# Calculated shear modulus and Poisson's ratio for crystals of space group Fd-3m

Below are the shear modulus and Poisson's ratio of 14 crystals of space group Fd-3m. The calculations used SevenNet-l3i5 as implemented in SevenNet.

```
crystal,shear modulus (GPa),Poisson's ratio
Sr2NF,32.45,0.24
TiVC2,157.07,0.25
Lu2Mn2O7,97.83,0.28
CoRh,82.61,0.29
Sc2Hf2O7,82.54,0.29
Sc2Sn2O7,81.46,0.29
Sc2Ti2O7,88.18,0.30
Sc2Zr2O7,70.64,0.31
La2Mn2O7,71.01,0.32
NiPd,61.15,0.33
Cd2Ru2O7,64.10,0.34
SnTe2,6.09,0.34
LiReO4,9.05,0.39
TiO2,17.55,0.41
```

The shear modulus is highest for TiVC2, at 157.07 GPa, and lowest for SnTe2, at 6.09 GPa. There is a tendency for the shear modulus to be lower when the Poisson's ratio is higher.

Sc2Ti2O7 and Sr2NF go against this tendency. Sc2Ti2O7 has the higher Poisson's ratio (0.30 against 0.24), yet its shear modulus is higher: 88.18 GPa against 32.45 GPa. Replacing one element down its group does not move the shear modulus consistently: Sc2Ti2O7 88.18 GPa, Sc2Zr2O7 70.64 GPa, Sc2Hf2O7 82.54 GPa.